A look at distance to the site's neighbours, maximum atomic spin moment and density of states near the Fermi level in point defects in crystals that contain nickel

Here 16 point defects in crystals that contain nickel are set side by side by their distance to the site's neighbours, maximum atomic spin moment and density of states near the Fermi level. Every value was computed with PBE using the unnamed code.

\begin{tabular}{lrrrrr}
\hline
crystal & crystal structure & defect & mean distance to neighbours (Å) & max. spin moment of an atom (μB) & DOS within 0.4 eV of the Fermi level (states/eV per atom) \\
\hline
Co2Ni2SiGe & Pm & 25\% Pt & 2.66 & 0.612 & 0.712 \\
Ni3Pt2 & C2/m & Zn-doped, cell of 30 atoms & 2.66 & 0.744 & 1.405 \\
Ni4Pd3 & R-3m & 16.7\% Li & 2.63 & 0.785 & 1.404 \\
NiAgO2 & R-3m & 14.3\% Ge & 1.94 & 0.898 & 0.407 \\
FeNiB2 & Pmn2\_1 & 12.5\% Mn & 2.13 & 1.034 & 0.533 \\
Co2NiRh & Pmm2 & 25\% Ru & 2.59 & 1.806 & 1.329 \\
Co3Ni2Pt3 & R3m & 16.7\% Cu & 2.63 & 1.988 & 1.208 \\
Ni3W4 & Fmm2 & 12.5\% Mn & 2.72 & 2.016 & 0.889 \\
Fe2Ni & I4/mmm & Pt-doped, −2\% biaxial strain in the (001) plane, cell of 27 atoms & 2.57 & 2.509 & 0.856 \\
Fe3Ni4 & R3m & 16.7\% Mo & 2.63 & 2.618 & 1.208 \\
Fe3CoNi2 & Pmmm & Ga-doped, cell of 36 atoms & 2.56 & 2.641 & 0.949 \\
NiRu3 & P-6m2 & Mn-doped, +1\% biaxial strain in the (0001) plane, cell of 36 atoms & 2.67 & 2.829 & 1.065 \\
FeNi4Ir2Ge & Pmmm & 12.5\% Cu, −0.5\% biaxial strain in the (100) plane & 2.61 & 2.876 & 0.884 \\
Fe2Co2Ni3Pt & P4mm & Au-doped, cell of 32 atoms & 2.64 & 2.978 & 0.839 \\
Ni & fcc & Mn-doped, cell of 27 atoms & 2.49 & 3.096 & 1.444 \\
Mn3NiTe4 & P2/m & 6.25\% Sb & 2.76 & 3.809 & 0.686 \\
\hline
\end{tabular}

In this set of crystals, the distance to the site's neighbours does not appear to depend in any clear way on the density of states near the Fermi level. The density of states near the Fermi level spans a range from 0.407 states/eV per atom for NiAgO2 with 14.3% Ge up to 1.444 states/eV per atom for Mn-doped Ni.